**Density, lattice parameter c and effective electron mass of crystals of space group I-42m that contain sulfur**

I run LDA calculations in CP2K 2026.2 for 6 crystals of space group I-42m that contain sulfur, and the table shows the resulting density, lattice parameter c and effective electron mass.

```
crystal,density (g/cm³),c (Å),electron mass (mₑ)
Zn4TeSe2S,5.405,11.2276,0.102
Mg2ZnCdS4,3.364,11.0626,0.187
GaCd2AgS4,4.919,11.0317,0.105
Mg2AlAgS4,3.040,10.7204,0.220
Zn2GaAgS4,4.629,10.5630,0.145
Zn2AlAgS4,4.208,10.5623,0.180
```

The effective electron mass ranges from 0.102 mₑ for Zn4TeSe2S up to 0.220 mₑ for Mg2AlAgS4. The effective electron mass and the density rank the crystals in exactly opposite ways.